Table of maximum shift of a host atom and maximum gap near the Fermi level for point defects in crystals that contain zinc

This page collects calculated maximum shift of a host atom and maximum gap near the Fermi level for 9 point defects in crystals that contain zinc. The calculations were carried out in VASP 6.6.1 at the LDA level.

| crystal | crystal structure | defect | max. shift of a host atom (Å) | max. gap near the Fermi level (eV) |
|---|---|---|---|---|
| ZnS | zinc blende | Zn interstitial, cell of 33 atoms | 0.23 | 1.53 |
| ZnAl2O4 | spinel | O vacancy, cell of 27 atoms | 0.44 | 2.66 |
| Mg2ZnO3 | P-3m1 | O vacancy (next to 3 Mg and 3 Zn), +1.2% biaxial strain in the (0001) plane, cell of 23 atoms | 0.14 | 1.95 |
| Zn2GeSnO6 | R3 | Ge vacancy, cell of 39 atoms | 0.29 | 2.00 |
| LiZnP | half-Heusler | Li-on-Zn antisite, cell of 24 atoms | 0.04 | 1.13 |
| MgZn2S3 | P3m1 | Zn vacancy (site 2 of 2), +1% biaxial strain in the (0001) plane, cell of 23 atoms | 0.11 | 2.31 |
| MgZnO2 | R-3m | Li interstitial, −1.6% biaxial strain in the (0001) plane, cell of 29 atoms | 0.32 | 2.76 |
| InGaZnO4 | R3m | O vacancy (next to 1 Ga and 3 In), cell of 27 atoms | 0.10 | 0.49 |
| ZnSiP2 | I-42d | Zn vacancy, cell of 31 atoms | 0.16 | 1.16 |

The maximum gap near the Fermi level of the Li interstitial in MgZnO2, 2.76 eV, is the largest value in the table. At the other end, 0.49 eV is obtained for the O vacancy in InGaZnO4. In general, the maximum gap near the Fermi level is larger where the maximum shift of a host atom is larger. An exception is found for the Zn interstitial in ZnS and the Zn vacancy in MgZn2S3: the maximum shift of a host atom of the Zn interstitial in ZnS is larger (0.23 Å against 0.11 Å), yet its maximum gap near the Fermi level is smaller (1.53 eV against 2.31 eV). The 3 crystals that contain magnesium have a mean maximum gap near the Fermi level of 2.34 eV, the others one of 1.50 eV.